**Exercise: maximum atomic spin moment and band gap for a set of crystals of space group Cm**

We begin with a table of 8 crystals of space group Cm, giving the maximum atomic spin moment and band gap of each as calculated with WC in the program GPAW. Before these calculations were made, each structure was relaxed using PBEsol.

| crystal | max. spin moment of an atom (μB) | band gap (eV) |
|---|---|---|
| MgMnTe2 | 4.028 | 1.15 |
| MnCdTe2 | 4.016 | 0.91 |
| MnCdSeS | 4.000 | 0.79 |
| MnZnTe2 | 3.955 | 0.78 |
| MnCdS2 | 4.169 | 0.35 |
| MnHgTe2 | 3.989 | 0.34 |
| TiCrCN | 1.664 | 0.00 |
| HfCrCN | 1.948 | 0.00 |

As a general tendency, where the maximum atomic spin moment is larger, the band gap is larger too. Compare MnCdS2 with MnCdTe2: MnCdS2 has the larger maximum atomic spin moment, 4.169 μB as against 4.016 μB, and yet its band gap (0.35 eV) is smaller than that of MnCdTe2 (0.91 eV). Going down the group, the band gap does not change monotonically: MnZnTe2 0.78 eV, MnCdTe2 0.91 eV, MnHgTe2 0.34 eV. It is usual for band gaps from WC to fall below the measured values.